How crystals of space group Pmm2 compare in band gaps

For 10 crystals of space group Pmm2, we calculate the band gaps with PBEsol, running the calculations in GPAW 26.7.0, and collect the results in the table below. All calculations start from crystal structures that PBE has already relaxed. We take the mean atomic mass straight from each formula rather than from the calculations.

| crystal | mean atomic mass (u) | band gap (eV) |
|---|---|---|
| CuAuSnBi | 147 | 0.0 |
| NiAgMo2 | 90 | 0.0 |
| HfTiTa2N4 | 81 | 0.0 |
| AlIn3P4 | 62 | 0.9 |
| TiVGe2 | 61 | 0.0 |
| Zr2TeO3 | 60 | 0.2 |
| AlGaSbN | 58 | 0.0 |
| BaSrTi2O6 | 42 | 1.8 |
| BaCaTi2O6 | 37 | 2.0 |
| BaMgTi2O6 | 35 | 2.6 |

Each step down the group brings a smaller value of the band gap: BaMgTi2O6 2.6 eV, BaCaTi2O6 2.0 eV, BaSrTi2O6 1.8 eV. Sort the crystals by mean atomic mass, and their band gaps mostly run the other way. With a mean atomic mass of 62 u, AlIn3P4 outranks AlGaSbN at 58 u. Its band gap, however, comes out larger: 0.9 eV for AlIn3P4 against 0.0 eV for AlGaSbN.